Using the unnamed code and the PBEsol method, we computed the c-axis Drude plasma energy, mean nearest-neighbour distance and c-axis product of resistivity and mean free path for 8 crystals of space group P-6m2, and the table gathers them in one place.

| crystal | c-axis Drude plasma energy (eV) | mean nearest-neighbour distance (Å) | c-axis product of resistivity and mean free path (×10⁻¹⁶ Ω m²) |
|---|---|---|---|
| ZrTiN2 | 5.912 | 2.17 | 8.08 |
| TaNbSi2 | 5.567 | 2.48 | 8.22 |
| AlCu2Ag | 7.430 | 2.44 | 9.11 |
| ZrWGe2 | 4.747 | 2.56 | 11.41 |
| Au3Pt | 6.535 | 2.82 | 12.12 |
| ZrWSi2 | 4.729 | 2.45 | 12.15 |
| TiAl | 3.580 | 2.79 | 12.50 |
| ZrWC2 | 4.448 | 2.21 | 15.12 |

On the whole, the c-axis Drude plasma energy and the c-axis product of resistivity and mean free path move in opposite directions: where the c-axis Drude plasma energy is higher, the c-axis product of resistivity and mean free path is usually smaller. The tendency does not hold everywhere. Compared with ZrTiN2, AlCu2Ag has a higher c-axis Drude plasma energy (7.430 eV against 5.912 eV) but a larger c-axis product of resistivity and mean free path (9.11 ×10⁻¹⁶ Ω m² against 8.08 ×10⁻¹⁶ Ω m²).

A further exception appears with Au3Pt and TaNbSi2. The c-axis Drude plasma energy of Au3Pt is higher, at 6.535 eV compared with 5.567 eV for TaNbSi2, but its c-axis product of resistivity and mean free path, 12.12 ×10⁻¹⁶ Ω m², is larger than that of TaNbSi2, which is 8.22 ×10⁻¹⁶ Ω m². On average, the c-axis product of resistivity and mean free path is 12.89 ×10⁻¹⁶ Ω m² for the 3 crystals that contain tungsten and 10.01 ×10⁻¹⁶ Ω m² for the remaining ones. Consider ZrWC2 15.12 ×10⁻¹⁶ Ω m², ZrWSi2 12.15 ×10⁻¹⁶ Ω m², ZrWGe2 11.41 ×10⁻¹⁶ Ω m². As one element is replaced by the next heavier member of its group, the c-axis product of resistivity and mean free path decreases each time.